**Crystals that contain niobium and their density and volume per atom**

We calculated the density and volume per atom of 15 crystals that contain niobium with r2SCAN in VASP. The results are collected in the table below. Unlike the other columns, the mean atomic mass is fixed by the formula and needs no calculation.

| crystal | structure | density (g/cm³) | volume per atom (Å³) | mean atomic mass (u) |
|---|---|---|---|---|
| NbVO4 | C2/c | 5.696 | 10.10 | 35 |
| NbSiC2 | P3m1 | 4.930 | 12.21 | 36 |
| Ti2TaNbO8 | Pmmm | 6.138 | 11.22 | 41 |
| Na2TaNbO6 | R3 | 5.812 | 11.88 | 42 |
| NbGaCS | R3m | 6.214 | 13.81 | 52 |
| NbMoCN | Pm | 8.376 | 10.65 | 54 |
| Ba3Nb2SnO9 | P-3m1 | 6.824 | 13.96 | 57 |
| TaNbW2O8 | Cmm2 | 9.227 | 11.54 | 64 |
| TaNb3As2P2 | Cm | 8.345 | 16.70 | 84 |
| NbSe | NiAs type | 8.013 | 17.81 | 86 |
| Ta5NbC3N3 | Amm2 | 12.608 | 11.81 | 90 |
| NbAlCoPt | Pmmm | 10.848 | 14.31 | 93 |
| NbMo3 | P4/mmm | 9.708 | 16.28 | 95 |
| Nb3Sb | Pm-3n | 9.045 | 18.38 | 100 |
| Nb2WMo | P2/m | 11.557 | 16.72 | 116 |

The highest density in the table belongs to Ta5NbC3N3 (12.608 g/cm³), and the lowest to NbSiC2 (4.930 g/cm³). The table shows a tendency for the density to increase with the mean atomic mass. Some crystals do not fit this tendency.

The tendency does not hold for Nb3Sb and Ta5NbC3N3. For Nb3Sb, the mean atomic mass is 100 u and the density is 9.045 g/cm³. For Ta5NbC3N3, they are 90 u and 12.608 g/cm³. So Nb3Sb has the higher mean atomic mass but the lower density. A larger volume per atom accounts for the lower density of Nb3Sb. Each atom of Nb3Sb occupies 18.38 Å³, while each atom of Ta5NbC3N3 occupies 11.81 Å³. Density is mean atomic mass over volume per atom, so Nb3Sb ends up less dense than Ta5NbC3N3 despite its heavier atoms. Likewise, NbSe does not follow the tendency when set against NbMoCN. With 86 u, NbSe has the higher mean atomic mass, while NbMoCN has 54 u. The density of NbSe, however, is lower: 8.013 g/cm³, where NbMoCN has 8.376 g/cm³. Compare the two quantities that make up density. The mean atomic mass is larger for NbSe, which on its own would raise its density. The volume per atom, 17.81 Å³ for NbSe against 10.65 Å³ for NbMoCN, is also larger, and this effect is stronger. That is why NbSe is the less dense of the two. For the 5 crystals that contain oxygen, the mean density is 6.739 g/cm³, compared with 8.964 g/cm³ for the others.